## Computed surface energy and density of states near the Fermi level of selected films that contain rhodium

Below are the surface energy and density of states near the Fermi level of 7 films that contain rhodium. None of these values is measured: each was calculated with PBEsol, using the unnamed plane-wave code.

```
crystal          crystal structure    film  surface energy (J/m²)  DOS within 0.2 eV of the Fermi level (states/eV per atom)
LaRhSi(001)                  P2_13  12.7 Å                   1.54                                                        0.7
ThAlRh(10-10)                P-62m  18.4 Å                   1.66                                                        0.7
Zr2Rh(101)                  I4/mcm   4.2 Å                   1.88                                                        1.2
Al2CuRh(010)                  C2/m   4.3 Å                   1.91                                                        0.7
V2CoRhGe2(100)              Pmn2_1   5.6 Å                   2.20                                                        1.0
CoRh(10-11)                   R-3m   4.5 Å                   2.53                                                        1.3
Co2RhRu2(11-20)                R3m   7.8 Å                   2.92                                                        1.5
```

If the crystals are compared in pairs, the one with the higher density of states near the Fermi level usually also has the higher surface energy. The trend does not hold everywhere. Compare Zr2Rh(101) and Al2CuRh(010), with a density of states near the Fermi level of 1.2 states/eV per atom and 0.7 states/eV per atom respectively. Although Zr2Rh(101) has the higher density of states near the Fermi level, its surface energy of 1.88 J/m² is lower than the 1.91 J/m² found for Al2CuRh(010). Of the crystals in the table, 3 contain cobalt. Their mean density of states near the Fermi level is 1.3 states/eV per atom, whereas that of the rest is 0.8 states/eV per atom.